Table of band gaps for crystals that contain magnesium

For 14 crystals that contain magnesium, band gaps were computed at the revPBE level with GPAW 26.7.0, as listed below. Geometry relaxation was done separately, with r2SCAN. Mean atomic mass comes from the formula, not from the calculations.

```
crystal,structure,band gap (eV),mean atomic mass (u)
MgCO3,R-3c,5.18,16.86
MgO,zinc blende,3.79,20.15
MgF2,rutile,7.30,20.77
Mg2ScNbO6,P4/mmm,1.20,28.25
MgHfCdGeO6,R3,3.14,48.38
MgCdWGeO6,R3,1.69,48.92
MgZn2CdS4,Amm2,2.01,49.46
MgCdGePbO6,R3,0.70,51.25
MgZn5Se3S3,P3m1,1.74,57.02
MgSnSeS,Pmm2,0.00,63.51
MgZnCd2Se4,Amm2,1.17,78.80
MgPbSeS,Pmm2,0.90,85.63
Mg2ZnCd3Te6,C222,1.39,101.40
MgHg5Se3S3,P3m1,0.00,113.36
```

5 entries contain selenium. Their band gap averages 0.76 eV, compared with 2.93 eV for the others. Where the mean atomic mass is higher, the band gap is usually smaller. Compare Mg2ZnCd3Te6 with MgCdGePbO6: mean atomic mass 101.40 u and 51.25 u, band gap 1.39 eV and 0.70 eV. Here the higher mean atomic mass comes with the larger band gap.